The table covers 6 crystals that contain iron. Its columns give the volume per atom and degree of spin polarisation near the Fermi level, computed with WC in GPAW 26.7.0.

| crystal | volume per atom (Å³) | degree of spin polarisation (%) |
|---|---|---|
| GaFe3 (Cu3Au type) | 11.861 | 4.88 |
| Fe3Sn (P6_3/mmc) | 13.307 | 8.60 |
| GaFe3 (P6_3/mmc) | 11.759 | 11.83 |
| FeNi (P4/mmm) | 10.895 | 28.05 |
| FeB2 (P6/mmm) | 7.152 | 56.86 |
| FeAg (P4/mmm) | 14.349 | 70.18 |

Of all the crystals here, FeAg has the largest volume per atom: 14.349 Å³. At the other end sits FeB2, with 7.152 Å³. Do not look for a pattern between degree of spin polarisation near the Fermi level and volume per atom here. The table shows none.